This memo collects calculated Fermi velocity and density of states near the Fermi level for 12 crystals that contain aluminium. The calculations were run with PBE in PySCF. The crystal structures had been relaxed with PBEsol before these calculations were run. Unlike the other columns, the mean atomic mass comes from the formula alone, not from the calculations.

| crystal | structure | mean Fermi velocity (×10⁵ m/s) | mean atomic mass (u) | DOS within 0.2 eV of the Fermi level (states/eV per atom) |
|---|---|---|---|---|
| AlCuRh | half-Heusler | 5.7 | 64.48 | 0.454 |
| AlAs | rock salt | 7.6 | 50.95 | 0.393 |
| AlRu | CsCl type | 5.7 | 64.03 | 0.769 |
| AlCuAu | half-Heusler | 11.8 | 95.83 | 0.355 |
| TiAlNiRu | P4mm | 4.0 | 58.65 | 0.358 |
| TiAlCoNi | P4mm | 2.6 | 48.12 | 0.930 |
| Al2CoCu | Heusler | 5.4 | 44.11 | 0.520 |
| Al2Au | antifluorite | 11.3 | 83.64 | 0.294 |
| TaNbAl2 | Heusler | 4.1 | 81.95 | 1.016 |
| AlCuAg | half-Heusler | 11.6 | 66.13 | 0.377 |
| Al3Ag | Cmmm | 11.7 | 47.20 | 0.348 |
| AlAs | NiAs type | 6.5 | 50.95 | 0.207 |

The highest Fermi velocity in the table belongs to AlCuAu (11.8 ×10⁵ m/s), and the lowest belongs to TiAlCoNi (2.6 ×10⁵ m/s). The density of states near the Fermi level and the Fermi velocity mostly move in opposite directions. A crystal with a higher density of states near the Fermi level usually has a lower Fermi velocity. One exception: AlRu has a higher density of states near the Fermi level than TiAlNiRu (0.769 states/eV per atom against 0.358 states/eV per atom), while the Fermi velocity of AlRu is higher (5.7 ×10⁵ m/s against 4.0 ×10⁵ m/s). AlCuAu and TiAlNiRu have nearly the same density of states near the Fermi level (0.355 states/eV per atom and 0.358 states/eV per atom), yet their values of Fermi velocity differ clearly: 11.8 ×10⁵ m/s and 4.0 ×10⁵ m/s.